The table lists transverse speed of sound and Young's modulus for 10 elemental crystals, calculated with PBE+D3(BJ) in VASP 6.6.1.

```
crystal  structure  transverse speed of sound (km/s)  Young's modulus (GPa)
Te          P3_221                             1.904                  59.25
As           Pm-3m                             2.565                 108.21
Sn         diamond                             1.931                  52.88
Al             fcc                             3.534                  93.76
Sb            R-3m                             2.109                  74.00
Sb             hcp                             1.743                  57.11
Cu             fcc                             2.578                 165.18
Se          P3_121                             1.883                  46.46
Ge         diamond                             2.972                 109.99
Te          P3_121                             1.906                  59.18
```

Al has the highest transverse speed of sound (3.534 km/s), Sb (hcp) the lowest transverse speed of sound (1.743 km/s). Transverse speed of sound and Young's modulus tend to rise together. Compared with Te (P3_221), Sn has the higher transverse speed of sound (1.931 km/s against 1.904 km/s), yet its Young's modulus of 52.88 GPa is lower than the 59.25 GPa of Te (P3_221). Although As and Cu have almost equal transverse speed of sound (2.565 km/s, 2.578 km/s), the Young's modulus is 108.21 GPa for As and 165.18 GPa for Cu.